The table lists the surface energy and mean nearest-neighbour distance of 15 films that contain silicon, all calculated with PET-MAD-S 1.6 in UPET 0.3.1.

```
crystal             crystal structure    film  surface energy (J/m²)  mean nearest-neighbour distance (Å)
LaSi(010)                        Pnma   8.0 Å                  0.993                                 2.74
NaAlSi(100)                    P4/nmm  16.4 Å                  0.701                                 2.71
TiSi(100)                        Cmmm   5.4 Å                  1.797                                 2.63
SrSi2(11-20)                     R-3m   7.8 Å                  0.994                                 2.60
TaWSi2Ge2(010)                   Amm2   9.3 Å                  1.848                                 2.58
W2MoSi5Ge(010)                   Fmm2  13.6 Å                  2.301                                 2.54
HfSi2(100)                       Fddd   6.3 Å                  2.054                                 2.50
ZrTiSi4(010)                     Pmmn   7.2 Å                  1.743                                 2.49
TiSi2(010)                       Fddd   8.3 Å                  2.036                                 2.49
LiSiGe(11-20)                     R3m   5.8 Å                  0.929                                 2.49
Si3Ge3Sn2C2(11-20)                R3m   7.5 Å                  0.672                                 2.13
Si4GeC(11-20)                    P3m1   7.3 Å                  1.323                                 2.10
SiS2(110)                       I-42d   9.7 Å                  0.662                                 2.08
Si3Ge2C(100)                     Imm2   7.2 Å                  1.202                                 2.02
NbSiC2(10-10)                  P6_3mc   8.2 Å                  1.751                                 1.90
```

The surface energy does not follow the mean nearest-neighbour distance in any clear way within this set.